What this table holds is the density, band gap and mean nearest-neighbour distance of 8 crystals that contain magnesium. None of it is measured: every value comes from revTPSS calculations run in VASP.

```
crystal       structure  density (g/cm³)  band gap (eV)  mean nearest-neighbour distance (Å)
Mg4HfSi2SnN8         P1            4.734           2.55                                 1.87
Mg4Te3Se          P-43m            3.624           2.35                                 2.69
MgZn2CdO4          Amm2            5.036           0.69                                 2.00
MgCdSnO3           Pmm2            4.834           0.56                                 2.03
Mg3Sb2            P-3m1            4.023           0.24                                 2.89
MgCd3O4           Pm-3m            7.028           0.00                                 2.32
MgScAg2         Heusler            6.361           0.00                                 2.89
MgRh          CsCl type            7.163           0.00                                 2.68
```

Of all the crystals here, the density is highest for MgRh (7.163 g/cm³) and lowest for Mg4Te3Se (3.624 g/cm³). On the whole, the larger the band gap, the lower the density, as a rule rather than without fail. The tendency does not hold for every pair. MgZn2CdO4 has the larger band gap (0.69 eV against 0.24 eV for Mg3Sb2), yet its density of 5.036 g/cm³ is higher than that of Mg3Sb2, at 4.023 g/cm³.